## Results for germanium vacancies: defect formation energy and maximum shift of a host atom

The following table contains 6 germanium vacancies. For each, the defect formation energy and maximum shift of a host atom were computed with SevenNet-0 in SevenNet 0.13.0.

| crystal | crystal structure | defect | defect formation energy (eV) | max. shift of a host atom (Å) |
|---|---|---|---|---|
| Si3Ge4 | R3m | Ge vacancy (site 1 of 8), cell of 41 atoms | 1.6 | 2.16 |
| SiGe3Sn2 | P3m1 | Ge vacancy (next to 1 Ge and 3 Si), cell of 23 atoms | 0.6 | 2.10 |
| Ge4SnC3 | P3m1 | Ge vacancy (site 4 of 4), cell of 31 atoms | 0.3 | 0.67 |
| Si5Ge2 | R-3m | Ge vacancy (next to 1 Ge and 3 Si), cell of 41 atoms | 2.1 | 0.36 |
| Si7Ge | Pm | Ge vacancy, cell of 31 atoms | 2.3 | 0.29 |
| Si2GeN4 | Pm | Ge vacancy (site 1 of 2), cell of 27 atoms | 8.4 | 0.20 |

At the two ends of the range in maximum shift of a host atom are the Ge vacancy in Si2GeN4, with 0.20 Å, and the Ge vacancy in Si3Ge4, with 2.16 Å. A larger maximum shift of a host atom mostly goes together with a lower defect formation energy in this table. Not every pair follows the trend, however. The Ge vacancy in Si3Ge4 has a larger maximum shift of a host atom than the Ge vacancy in Ge4SnC3, with 2.16 Å compared with 0.67 Å, but its defect formation energy of 1.6 eV is higher than the 0.3 eV of the Ge vacancy in Ge4SnC3. The defects are neutral, and each energy is referenced to the pure elements as the source or sink of the exchanged atoms.